**Computed change in volume per atom, substitution energy and distance to the site's neighbours for copper-doped crystals**

We calculated the change in volume per atom, substitution energy and distance to the site's neighbours of 13 copper-doped crystals with r2SCAN, running the calculations in VASP. The table gathers the results.

| crystal | crystal structure | defect | change in volume (%) | substitution energy (eV) | mean distance to neighbours (Å) |
|---|---|---|---|---|---|
| MgZnGeO4 | Imma | Cu-doped, cell of 28 atoms | -0.156 | 2.110 | 2.082 |
| MnPd | CsCl type | Cu-doped, cell of 32 atoms | -0.833 | 0.539 | 2.655 |
| ZnHgS2 | R3m | Cu-doped, cell of 28 atoms | -1.087 | 1.808 | 2.326 |
| SrTiO3 | cubic perovskite | Cu-doped, cell of 35 atoms | -0.194 | 10.206 | 1.977 |
| Fe3O4 | Fd-3m | Cu-doped, cell of 28 atoms | 0.652 | 1.678 | 1.973 |
| Ba2MgWO6 | Fm-3m | Cu-doped, cell of 40 atoms | -0.002 | 5.350 | 2.124 |
| CdSiAs2 | I-42d | Cu-doped, cell of 32 atoms | -1.891 | 1.045 | 2.446 |
| CrAgSe2 | R3m | Cu-doped, cell of 28 atoms | -1.288 | 0.228 | 2.547 |
| NaZnSb | P4/nmm | Cu-doped, cell of 24 atoms | -1.532 | 0.306 | 2.732 |
| CdHgS2 | R3m | Cu-doped, cell of 28 atoms | -2.913 | 0.366 | 2.300 |
| Zn2CdS3 | P3m1 | Cu-doped, cell of 24 atoms | -3.261 | 1.213 | 2.283 |
| NbCr2 | cubic Laves | Cu-doped, cell of 24 atoms | -0.067 | 0.369 | 2.504 |
| CsCo2As2 | I4/mmm | Cu-doped, cell of 25 atoms | 1.752 | 0.861 | 2.369 |

As a rough rule, crystals with a higher substitution energy tend to have a smaller distance to the site's neighbours. Not every pair follows this rule. Cu-doped Ba2MgWO6 has a higher substitution energy than Cu-doped Fe3O4 (5.350 eV against 1.678 eV), yet its distance to the site's neighbours is larger: 2.124 Å against 1.973 Å. Group the crystals by whether they contain oxygen. The 4 that do have a mean distance to the site's neighbours of 2.039 Å, the others one of 2.462 Å.

Each defect is neutral, and its energy is for atoms exchanged with the pure elements.